Band gaps, computed for crystals that contain oxygen

We calculated band gaps for 14 crystals that contain oxygen with r2SCAN, using GPAW, and put the results in the table below. The mean atomic mass follows directly from the chemical formula, so no calculation was needed for it.

```
crystal            structure  mean atomic mass (u)  band gap (eV)
TiSiO4                  Cmmm                 23.32            1.5
Zr2SiGeO8               Pmmm                 34.26            1.9
BaSrCo2O6             P4/mmm                 43.88            0.0
Zr2HfTiO8                 Cm                 44.73            3.3
NiRh2O4               spinel                 46.93            0.0
Sr3ZrSn2O9            P4/mmm                 49.03            2.7
LaTiSO2               P4/mmm                 50.17            0.0
Hf2SiSnO8               Cmm2                 52.65            3.7
TiIr2WO8                Cmm2                 62.01            0.8
NiBiO3      cubic perovskite                 63.13            0.0
Zr3SnPb2O9            P4/mmm                 63.38            2.5
Sr2Hf2TeO5              I422                 73.98            2.2
HfSnPb2O6               I4mm                 80.76            2.9
In6O                    R-3m                100.70            0.0
```

There's no obvious trend connecting mean atomic mass with band gap in these data. The mean atomic mass of NiBiO3 is 63.13 u, that of Zr3SnPb2O9 is 63.38 u, so hardly any difference. Their band gap, though, is 0.0 eV versus 2.5 eV. If you split off the 4 crystals that contain hafnium, their average band gap is 3.0 eV, compared with 0.9 eV for the others.